We report the density of states near the Fermi level and work function of 9 films with (110) faces, calculated at the PBE+D3 level with GPAW. The calculations employ structures relaxed in advance with PBEsol.

| crystal | crystal structure | film | DOS within 0.2 eV of the Fermi level (states/eV per atom) | work function (eV) |
|---|---|---|---|---|
| MgCdAu2(110) | – | 9 Å, Cd at the surface | 0.33 | 4.4 |
| ZnCu(110) | CsCl type | 10.3 Å | 0.34 | 4.7 |
| Al2CuAg(110) | P4mm | 5.9 Å | 0.36 | 4.4 |
| MgAu(110) | – | 9 Å, Mg at the surface | 0.36 | 3.9 |
| LiInCuAu(110) | F-43m | 8.8 Å | 0.38 | 3.7 |
| Li2AuSn(110) | F-43m | 6.8 Å | 0.42 | 3.8 |
| LiPb(110) | CsCl type | 14.9 Å | 0.42 | 3.6 |
| SrZn2Ag(110) | P4/mmm | 12.1 Å | 0.50 | 2.9 |
| Li3Cd(110) | Fm-3m | 4.7 Å | 0.55 | 2.8 |

A larger work function is, for the most part, accompanied by a lower density of states near the Fermi level. ZnCu(110) and MgCdAu2(110) run counter to this tendency. The work function of ZnCu(110) (4.7 eV) exceeds that of MgCdAu2(110) (4.4 eV), whereas the density of states near the Fermi level of ZnCu(110) (0.34 states/eV per atom) is higher than that of MgCdAu2(110) (0.33 states/eV per atom).